**Results for crystals of space group R3 that contain oxygen, lattice parameter a and density**

For 9 crystals of space group R3 that contain oxygen, I calculated lattice parameter a and density with PBE in SIESTA 5.4.2, and the table collects them. Unlike the other columns, the mean atomic mass follows from the formula alone.

```json
[
  {"crystal": "NaLiMgC2O6", "a (Å)": 4.90, "mean atomic mass (u)": 15.8, "density (g/cm³)": 2.49},
  {"crystal": "Al2GaInO6", "a (Å)": 5.09, "mean atomic mass (u)": 33.5, "density (g/cm³)": 5.51},
  {"crystal": "HfZn2GeO6", "a (Å)": 5.22, "mean atomic mass (u)": 47.8, "density (g/cm³)": 7.24},
  {"crystal": "ScGa2InO6", "a (Å)": 5.28, "mean atomic mass (u)": 39.5, "density (g/cm³)": 5.73},
  {"crystal": "NaLiTaNbO6", "a (Å)": 5.39, "mean atomic mass (u)": 40.0, "density (g/cm³)": 5.69},
  {"crystal": "Li2NbBiO6", "a (Å)": 5.43, "mean atomic mass (u)": 41.2, "density (g/cm³)": 5.51},
  {"crystal": "GaIn3O6", "a (Å)": 5.50, "mean atomic mass (u)": 51.0, "density (g/cm³)": 6.71},
  {"crystal": "Cd2GeSnO6", "a (Å)": 5.52, "mean atomic mass (u)": 51.2, "density (g/cm³)": 7.06},
  {"crystal": "ScIn3O6", "a (Å)": 5.56, "mean atomic mass (u)": 48.5, "density (g/cm³)": 6.14}
]
```

For NaLiMgC2O6 the lattice parameter a is 4.90 Å, the smallest in the set, whereas ScIn3O6 reaches 5.56 Å, the largest. Mostly, the crystals with a higher mean atomic mass also show a larger lattice parameter a. Compare HfZn2GeO6 with NaLiTaNbO6: HfZn2GeO6 has the higher mean atomic mass, 47.8 u against 40.0 u, while its lattice parameter a of 5.22 Å is smaller than the 5.39 Å of NaLiTaNbO6.